Calculations with AM05, carried out in VASP, provided the minimum direct gap and effective hole mass of the 6 crystals that contain lithium given in the table. Structural relaxation was carried out with PBE before the calculations reported here. The mean atomic mass depends only on the chemical formula and is therefore not a result of the calculations.

<table>
<tr><th>crystal</th><th>mean atomic mass (u)</th><th>minimum direct gap (eV)</th><th>hole mass (mₑ)</th></tr>
<tr><td>Li3AgB4C4 (P2/m)</td><td>18.3</td><td>0.73</td><td>0.34</td></tr>
<tr><td>LiYTeSe (P3m1)</td><td>75.6</td><td>1.83</td><td>0.36</td></tr>
<tr><td>Li2GaInO4 (P-6m2)</td><td>32.8</td><td>2.09</td><td>1.47</td></tr>
<tr><td>LiV2HO6 (R3)</td><td>20.6</td><td>2.41</td><td>2.48</td></tr>
<tr><td>LiNb2HO6 (R3)</td><td>29.0</td><td>3.24</td><td>1.80</td></tr>
<tr><td>LiTa2HO6 (R3)</td><td>46.6</td><td>3.60</td><td>1.90</td></tr>
</table>

The effective hole mass is largest for LiV2HO6 (2.48 mₑ) and smallest for Li3AgB4C4 (0.34 mₑ). In general, a larger minimum direct gap is accompanied by a larger effective hole mass.

One deviation from the trend is found when LiNb2HO6 is compared with LiV2HO6: with a larger minimum direct gap (3.24 eV against 2.41 eV), LiNb2HO6 nevertheless has an effective hole mass that is smaller (1.80 mₑ against 2.48 mₑ). The effective hole mass varies non-monotonically down the group in the series LiV2HO6 2.48 mₑ, LiNb2HO6 1.80 mₑ, LiTa2HO6 1.90 mₑ. From calculations of this kind it is not apparent whether all of these crystals can be made. Some of them exist only on paper.